The table below lists the maximum atomic orbital moment and density of states near the Fermi level of 14 crystals that contain platinum, all calculated with PBEsol+SOC in VASP 6.6.1. These calculations start from structures relaxed with PBEsol, not with the method used for the properties themselves.

```
crystal,structure,max. orbital moment of an atom (μB),DOS within 0.2 eV of the Fermi level (states/eV per atom)
Co2NiPt,P4/mmm,0.094,1.1
Co3Pt2,P-3m1,0.098,1.0
CoPt3,Cu3Au type,0.057,1.4
Ni3Pt,Cu3Au type,0.095,1.7
CoCuPdPt,Pmmm,0.168,1.3
CoPt,P4/mmm,0.088,1.2
Co7Pt,Fm-3m,0.077,1.2
FeCoPdPt,Pmmm,0.091,0.7
FeCo2Pt,P4/mmm,0.075,1.1
Mn2PdPt,Pmmm,0.067,0.5
FeCoNiPt,Pmmm,0.080,0.7
CoPdPtRu,Pmmm,0.091,1.5
Ni2Pt,CdI2 type,0.057,1.6
FePt,P4/mmm,0.062,0.7
```

If we separate the 4 crystals that contain palladium from the others, their mean maximum atomic orbital moment is 0.104 μB against 0.078 μB. Knowing the density of states near the Fermi level of a crystal in this table tells us little about its maximum atomic orbital moment.